Computed Young's modulus, bulk modulus, longitudinal speed of sound and transverse speed of sound for crystals of four elements

For 7 crystals of four elements, the Young's modulus, bulk modulus, longitudinal speed of sound and transverse speed of sound were calculated with PBE+D3(BJ) using the unnamed plane-wave code, and the results are collected below.

\begin{tabular}{lrrrrr}
\hline
crystal & structure & Young's modulus (GPa) & bulk modulus (GPa) & longitudinal speed of sound (km/s) & transverse speed of sound (km/s) \\
\hline
SrHgPBr & Pmm2 & 33.1 & 24.41 & 2.71 & 1.5 \\
Li3AgAuH5 & Imm2 & 45.2 & 41.51 & 3.29 & 1.7 \\
CdBiBrO2 & P2\_1/m & 45.7 & 45.38 & 3.10 & 1.6 \\
ScInCS & P3m1 & 56.9 & 62.11 & 4.67 & 2.3 \\
YBiS2O & P4/nmm & 83.3 & 71.52 & 4.38 & 2.3 \\
Ba2ScNbO6 & Fm-3m & 237.1 & 152.29 & 6.80 & 4.0 \\
Ba2NbAlO6 & Fm-3m & 250.9 & 165.79 & 6.83 & 4.0 \\
\hline
\end{tabular}

No crystal changes place when the sort key switches from Young's modulus to bulk modulus. SrHgPBr sits at the bottom of the Young's modulus range with 33.1 GPa, and Ba2NbAlO6 at the top with 250.9 GPa. The 4 crystals that contain oxygen have a mean Young's modulus of 154.2 GPa, the others one of 45.1 GPa.